The following table gives calculated density and mean nearest-neighbour distance for 12 crystals of space group P-6m2 that contain nitrogen. The calculations used vdW-DF-cx and were carried out with SIESTA. The column of mean atomic mass is computed from composition, not from the calculations.

\begin{tabular}{lrrr}
\hline
crystal & density (g/cm³) & mean atomic mass (u) & mean nearest-neighbour distance (Å) \\
\hline
TaW5N6 & 15.88 & 99 & 2.19 \\
TaMo5N6 & 10.12 & 62 & 2.18 \\
WMoI2N2 & 9.60 & 94 & 2.47 \\
TaCr5N6 & 8.58 & 44 & 2.04 \\
TaV5N6 & 8.06 & 43 & 2.08 \\
In2PN & 4.71 & 69 & 2.31 \\
AlBSbN & 4.36 & 43 & 2.02 \\
GaBAsN & 4.27 & 42 & 1.92 \\
GaBN2 & 3.76 & 27 & 1.71 \\
AlAsPN & 3.64 & 37 & 2.22 \\
FeB3N4 & 3.10 & 18 & 1.55 \\
AlPN2 & 2.86 & 21 & 1.83 \\
\hline
\end{tabular}

- A larger mean nearest-neighbour distance goes, for most of the crystals, with a higher mean atomic mass.
- One case that departs from this is AlAsPN, whose mean nearest-neighbour distance of 2.22 Å exceeds the 2.04 Å of TaCr5N6, while its mean atomic mass of 37 u is lower than the 44 u of TaCr5N6.
- Along the series TaCr5N6 2.04 Å, TaMo5N6 2.18 Å, TaW5N6 2.19 Å, in which one element is replaced by the next one down its group, the mean nearest-neighbour distance increases at each step.
- Although their mean nearest-neighbour distance is almost equal, 2.19 Å for TaW5N6 and 2.22 Å for AlAsPN, the mean atomic mass differs markedly: 99 u against 37 u.
- WMoI2N2 shows the largest mean nearest-neighbour distance in the set, 2.47 Å, while FeB3N4 shows the smallest, 1.55 Å.